## Calculated effective hole mass and mean nearest-neighbour distance of crystals that contain germanium

Here we compare 11 crystals that contain germanium in terms of their effective hole mass and mean nearest-neighbour distance. The values were computed with rev-vdW-DF2, using VASP 6.6.1. Only the mean atomic mass is not a calculated quantity here. It is determined by the chemical formula.

| crystal | mean atomic mass (u) | hole mass (mₑ) | mean nearest-neighbour distance (Å) |
|---|---|---|---|
| GeBi4Te7 (P-3m1) | 150 | 0.084 | 3.08 |
| GeBi2Te4 (R-3m) | 143 | 0.091 | 3.05 |
| ScGeBi3Te7 (P3m1) | 136 | 0.175 | 3.01 |
| Ge2PBr (Pmn2_1) | 64 | 0.421 | 2.50 |
| Ge3SnS4 (Pm) | 58 | 0.447 | 2.48 |
| MgCdGe2O4 (P4mm) | 43 | 1.222 | 2.10 |
| Zn2GePbO4 (P4mm) | 59 | 0.859 | 2.07 |
| ZnGeSn2O4 (Cm) | 55 | 2.456 | 2.05 |
| GeSnO2 (P2_1/m) | 56 | 0.561 | 2.05 |
| MgGe2O3 (P4mm) | 36 | 1.319 | 2.02 |
| GeSnO2 (Pmn2_1) | 56 | 0.647 | 2.02 |

- The effective hole mass spans a range from 0.084 mₑ for GeBi4Te7 to 2.456 mₑ for ZnGeSn2O4.
- Crystals with a higher mean atomic mass mostly show a smaller effective hole mass, even if a few do not follow this pattern.
- Compare Zn2GePbO4 with GeSnO2 (P2_1/m). Although Zn2GePbO4 has the higher mean atomic mass (59 u versus 56 u), its effective hole mass of 0.859 mₑ is larger than that of GeSnO2 (P2_1/m), which is 0.561 mₑ.
- The 6 crystals that contain oxygen have a mean effective hole mass of 1.177 mₑ, the others one of 0.244 mₑ.